The effective electron mass, density and mean nearest-neighbour distance given below for 10 crystals that contain hafnium come from calculations with revTPSS in VASP 6.6.1. The mean atomic mass is not a result of the calculations but follows directly from the formula.

| crystal | mean atomic mass (u) | electron mass (mₑ) | density (g/cm³) | mean nearest-neighbour distance (Å) |
|---|---|---|---|---|
| ZrHf2TiO8 (I-42m) | 52.0 | 2.83 | 7.9 | 1.9849 |
| BaHfAl2O6 (I-42m) | 46.6 | 1.65 | 7.2 | 2.0192 |
| Hf2SiSnO8 (I-4m2) | 52.6 | 0.53 | 7.3 | 1.8507 |
| Hf2SiGeO8 (I-4m2) | 48.8 | 0.52 | 7.2 | 1.7644 |
| BaHfAl2O6 (P4/mmm) | 46.6 | 0.52 | 7.4 | 1.9966 |
| Sr3Zr2HfO9 (P4/mmm) | 51.2 | 0.50 | 6.0 | 2.2395 |
| HfGeO4 (P-42_1m) | 52.5 | 0.38 | 7.9 | 1.9508 |
| HfSnO4 (I4_1/a) | 60.2 | 0.36 | 8.9 | 2.0214 |
| HfSnPb2O6 (P4/mmm) | 80.8 | 0.27 | 9.7 | 2.2102 |
| HfPbO3 (cubic perovskite) | 86.7 | 0.26 | 10.2 | 2.2343 |

The effective electron mass tends to run against the mean atomic mass, being smaller for most crystals whose mean atomic mass is higher. ZrHf2TiO8 and BaHfAl2O6 (P4/mmm) go against this tendency: with a mean atomic mass of 52.0 u, ZrHf2TiO8 exceeds BaHfAl2O6 (P4/mmm) (46.6 u) in this respect, yet its effective electron mass, 2.83 mₑ, is larger than that of BaHfAl2O6 (P4/mmm), 0.52 mₑ. At one end of the range sits ZrHf2TiO8, whose effective electron mass is 2.83 mₑ, and at the other end sits HfPbO3, with 0.26 mₑ. ZrHf2TiO8 and HfGeO4 differ little in mean atomic mass, at 52.0 u and 52.5 u, but clearly in effective electron mass, at 2.83 mₑ and 0.38 mₑ.